Crystals that contain indium and their computed minimum direct gaps

For 18 crystals that contain indium I ran PBE+D3 calculations in CP2K. The table shows the resulting minimum direct gaps. The crystal structures come from a prior PBEsol relaxation. I didn't compute the mean atomic mass. It is simply worked out from the formula.

| crystal | structure | mean atomic mass (u) | minimum direct gap (eV) |
|---|---|---|---|
| AlInO3 | R3c | 37.96 | 2.50 |
| Al3GaIn2N6 | Cm | 38.70 | 1.72 |
| InAlN2 | Pna2_1 | 42.45 | 1.71 |
| Al2GaInP4 | Amm2 | 45.30 | 1.39 |
| GaInO3 | R-3 | 46.51 | 1.94 |
| GaInO3 | R3c | 46.51 | 1.81 |
| AlIn2N3 | P3m1 | 49.77 | 0.36 |
| AlGaIn2S6 | R3 | 51.87 | 1.09 |
| AlGaIn2S6 | P-6m2 | 51.87 | 0.41 |
| Ga2InP3 | C222 | 57.86 | 1.18 |
| AlIn3AsP3 | Aem2 | 67.41 | 0.93 |
| NaLiIn2Se4 | C222_1 | 71.93 | 1.53 |
| AlGaInAs3 | Imm2 | 72.72 | 0.48 |
| InP | zinc blende | 72.90 | 0.65 |
| In5As2P3 | I-4m2 | 81.69 | 0.21 |
| Al5In2Sb7 | I-4m2 | 86.92 | 0.91 |
| Al2GaInSb4 | Amm2 | 90.69 | 0.19 |
| AlIn2Sb3 | I-4m2 | 103.65 | 0.26 |

Of all the entries, AlInO3 comes out with the largest minimum direct gap (2.50 eV), while the smallest minimum direct gap belongs to Al2GaInSb4 (0.19 eV). The mean atomic mass and the minimum direct gap run against each other fairly well: a higher mean atomic mass mostly means a smaller minimum direct gap, with some exceptions. I'd point to NaLiIn2Se4 and AlIn2N3 as one exception. The mean atomic mass is 71.93 u for NaLiIn2Se4 and 49.77 u for AlIn2N3, while the minimum direct gap is 1.53 eV for NaLiIn2Se4 and 0.36 eV for AlIn2N3, so the minimum direct gap of NaLiIn2Se4 is larger despite its higher mean atomic mass. Another exception is Al5In2Sb7: its mean atomic mass is higher than that of AlGaIn2S6 (P-6m2) (86.92 u against 51.87 u), yet its minimum direct gap is larger (0.91 eV against 0.41 eV). The mean atomic mass of NaLiIn2Se4 (71.93 u) is very close to that of AlGaInAs3 (72.72 u). Their minimum direct gap is not: I get 1.53 eV and 0.48 eV.